### A table of surface energy and mean nearest-neighbour distance for films with (11-20) faces that contain antimony

We calculated the surface energy and mean nearest-neighbour distance of 15 films with (11-20) faces that contain antimony with PET-MAD-S 1.6+D3(BJ) in UPET, and the results are listed below.

```
crystal            crystal structure    film  surface energy (J/m²)  mean nearest-neighbour distance (Å)
AlGaSbP(11-20)                   R3m   8.3 Å                   0.78                                 2.41
GaIn2SbAs2(11-20)               P3m1   6.6 Å                   0.72                                 2.56
AlIn2Sb2As(11-20)               P3m1   9.0 Å                   0.64                                 2.64
Al4GaSb5(11-20)                  R3m   4.4 Å                   0.65                                 2.61
GaInSb2(11-20)                   R3m   4.5 Å                   0.52                                 2.66
In3SbAsP(11-20)                 P3m1   8.9 Å                   0.63                                 2.61
Ga5SbAs2P2(11-20)                R3m   8.1 Å                   0.79                                 2.39
AlGa2SbP2(11-20)                P3m1   4.1 Å                   0.66                                 2.35
GaInSbAs(11-20)                  R3m   4.3 Å                   0.58                                 2.51
AlBSbAs(11-20)                   R3m   7.8 Å                   1.04                                 2.19
BiSb(11-20)                      R3m   8.8 Å                   0.50                                 2.96
AlGa2InSb4(11-20)               P3m1   6.6 Å                   0.62                                 2.65
Ga5SbAs4(11-20)                  R3m   8.3 Å                   0.76                                 2.45
Al2SbP(11-20)                    R3m  10.3 Å                   0.77                                 2.42
Al4SbAs3(11-20)                  R3m   6.2 Å                   0.91                                 2.46
```

A larger mean nearest-neighbour distance mostly goes with a lower surface energy in this table, although the trend is not strict. Al4SbAs3(11-20) goes against this: its mean nearest-neighbour distance is larger than that of AlGa2SbP2(11-20) (2.46 Å against 2.35 Å), yet its surface energy is higher (0.91 J/m² against 0.66 J/m²).